### Calculated lattice parameter c and formation energy for crystals of space group C222_1 that contain oxygen

The lattice parameter c and formation energy of 8 crystals of space group C222_1 that contain oxygen, calculated at the SevenNet-l3i5 level with SevenNet, are listed in the table. The mean atomic mass column is determined by the formula of each crystal, not by the calculations.

| crystal | c (Å) | formation energy (eV/atom) | mean atomic mass (u) |
|---|---|---|---|
| Li2AlGaO4 | 6.389 | −2.3768 | 21.82 |
| Li2GaInO4 | 6.604 | −1.8480 | 32.80 |
| LaP3O9 | 7.506 | −2.5397 | 28.91 |
| SnSiO4 | 7.593 | −2.0354 | 35.13 |
| SiGeO4 | 7.138 | −2.1921 | 27.45 |
| SiO2 | 8.387 | −2.7987 | 20.03 |
| LaAs3O9 | 7.784 | −1.6583 | 39.05 |
| LaSb3O9 | 8.093 | −1.5350 | 49.86 |

As a general tendency, crystals whose mean atomic mass is higher also have a higher formation energy. This tendency is not followed by LaP3O9 and Li2AlGaO4. Although the mean atomic mass of LaP3O9 is higher (28.91 u against 21.82 u), its formation energy of −2.5397 eV/atom is lower than the −2.3768 eV/atom of Li2AlGaO4. With −1.5350 eV/atom, the formation energy of LaSb3O9 is the highest in the set. The lowest formation energy, −2.7987 eV/atom, is calculated for SiO2. The series LaP3O9 −2.5397 eV/atom, LaAs3O9 −1.6583 eV/atom, LaSb3O9 −1.5350 eV/atom shows the formation energy growing at each step as one element is replaced by the next heavier member of its group.